The table below collects the density of states near the Fermi level and work function for 9 films that contain silicon, computed with PBE in VASP 6.6.1.

| crystal | crystal structure | film | DOS within 0.2 eV of the Fermi level (states/eV per atom) | work function (eV) |
|---|---|---|---|---|
| Si6SnC(11-20) | R3m | 7.5 Å | 0.2 | 4.51 |
| ZrWSi2(010) | Pmc2_1 | 5.0 Å | 0.5 | 4.01 |
| TiMo2Si6(001) | C222 | 19.5 Å | 0.4 | 4.30 |
| CoNiSiGe(010) | Pmn2_1 | 5.3 Å | 1.0 | 4.69 |
| Ti2SiGe3(100) | C2 | 8.7 Å | 0.6 | 4.22 |
| HfTiSi2(100) | – | 7 Å, Ti at the surface | 0.6 | 3.76 |
| TiSi2(001) | Cmcm | 8.9 Å | 0.4 | 4.50 |
| WMoSi2Ge2(010) | Cmmm | 4.0 Å | 1.1 | 4.49 |
| NiPtSi(11-20) | P3m1 | 5.8 Å | 0.7 | 4.90 |

Of all the crystals here, NiPtSi(11-20) gives the largest work function, 4.90 eV, and HfTiSi2(100) the smallest work function, 3.76 eV. Sorting these crystals by density of states near the Fermi level tells us nothing clear about their work function. If we take just the 4 crystals that contain titanium, their work function averages 4.20 eV, against 4.52 eV for the other crystals.